Table of shear modulus, elastic constant C12 and mean nearest-neighbour distance for crystals of two elements

The table lists shear modulus, elastic constant C12 and mean nearest-neighbour distance for 21 crystals of two elements, all calculated at the BEEF-vdW level with VASP.

```
crystal	shear modulus (GPa)	C12 (GPa)	mean nearest-neighbour distance (Å)
TaPt (P4/mmm)	112	98.48	2.8325
TaRh (P4/mmm)	85	134.19	2.8089
In2Co (P4/mmm)	43	31.35	2.7055
SiO2 (I-42d)	31	-34.53	1.6251
In2Rh (antifluorite)	26	65.61	2.7897
Ti3Cu (Pm-3n)	51	71.54	2.5764
CaTe (zinc blende)	4	22.41	3.0959
SnO2 (I-42d)	5	3.56	1.9774
BeTe (zinc blende)	40	36.55	2.4629
FeSn (CsCl type)	42	89.51	2.7172
TiAl (P4/mmm)	70	58.87	2.8207
PtSe (rock salt)	30	58.69	2.6676
In2Rh (P4/mmm)	38	28.91	2.7937
TaPd (P4/mmm)	71	91.82	2.8285
Ti3Pd5 (P4/mmm)	42	158.67	2.6932
PtS (rock salt)	33	84.67	2.5412
AlFe (CsCl type)	98	136.44	2.4914
VMo (CsCl type)	71	146.50	2.6633
CrNi4 (I4/m)	96	138.39	2.4761
TiNi3 (Cu3Au type)	91	138.35	2.5620
Hf3Pd5 (P4/mmm)	52	149.02	2.8057
```

Sorting by elastic constant C12 puts the crystals roughly, but not strictly, in order of rising shear modulus. Compare Ti3Pd5 with TaPt. The elastic constant C12 of Ti3Pd5 is 158.67 GPa, that of TaPt 98.48 GPa, and yet the shear modulus of Ti3Pd5 (42 GPa) is lower than that of TaPt (112 GPa).